Calculated band gaps of crystals that contain selenium

Listed below are the band gaps of 8 crystals that contain selenium, as calculated with PBEsol+D3(BJ) in GPAW 26.7.0. Before these calculations, the crystal structures had been relaxed with PBE+D3(BJ). The mean atomic mass is not a result of the calculations. It follows directly from the chemical formula.

| crystal | structure | mean atomic mass (u) | band gap (eV) |
|---|---|---|---|
| Ga2SeS | P-3m1 | 62.6 | 1.10 |
| AlGaIn2Se3S | P3m1 | 74.4 | 0.55 |
| GaIn3Se3S | Pm | 85.4 | 0.30 |
| InSe | P6_3/mmc | 96.9 | 0.27 |
| Ga4Te2SeS | P3m1 | 80.6 | 0.25 |
| Ga3InTeSe3 | P3m1 | 86.1 | 0.17 |
| GaTlSeS | P-6m2 | 96.3 | 0.00 |
| Zn2Sn2Te3Se3 | Cm | 98.8 | 0.00 |

Sorting by band gap brings out a trend: the mean atomic mass is mostly lower where the band gap is larger, even if not in every case. Against this tendency, InSe has a larger band gap than Ga3InTeSe3 (0.27 eV against 0.17 eV) but a higher mean atomic mass (96.9 u against 86.1 u). The 3 crystals that contain tellurium have a mean band gap of 0.14 eV. For the others, the mean is 0.44 eV.

These results say nothing about whether each crystal can be made. A number of them exist only on paper.